Table of density, basal-plane lattice thermal conductivity at 300 K, lattice parameter c and mean nearest-neighbour distance for crystals of space group R-3c that contain oxygen

These are my PET-OMat-S results from UPET for 9 crystals of space group R-3c that contain oxygen, listing the density, basal-plane lattice thermal conductivity at 300 K, lattice parameter c and mean nearest-neighbour distance of each.

| crystal | density (g/cm³) | basal-plane lattice thermal conductivity at 300 K (W/(m K)) | c (Å) | mean nearest-neighbour distance (Å) |
|---|---|---|---|---|
| CaCO3 | 2.6 | 4 | 17.250 | 1.52 |
| CaSiO3 | 2.7 | 6 | 16.508 | 1.75 |
| CaGeO3 | 3.6 | 5 | 16.414 | 1.85 |
| LuBO3 | 6.9 | 8 | 16.190 | 1.56 |
| MgCO3 | 2.9 | 15 | 15.186 | 1.46 |
| GaBO3 | 4.8 | 12 | 14.406 | 1.51 |
| TaAgO3 | 9.0 | 4 | 13.946 | 2.10 |
| AlBO3 | 3.5 | 35 | 13.872 | 1.50 |
| LaAlO3 | 6.4 | 6 | 13.188 | 2.04 |

Replacing one element by the next one down its group (CaCO3 4 W/(m K), CaSiO3 6 W/(m K), CaGeO3 5 W/(m K)) doesn't shift the basal-plane lattice thermal conductivity at 300 K the same way every time. As a rough trend, the entries with a larger mean nearest-neighbour distance have a lower basal-plane lattice thermal conductivity at 300 K. I'd point to LaAlO3 and CaCO3 as one exception. The mean nearest-neighbour distance is 2.04 Å for LaAlO3 and 1.52 Å for CaCO3, while the basal-plane lattice thermal conductivity at 300 K is 6 W/(m K) for LaAlO3 and 4 W/(m K) for CaCO3, so the basal-plane lattice thermal conductivity at 300 K of LaAlO3 is higher despite its larger mean nearest-neighbour distance.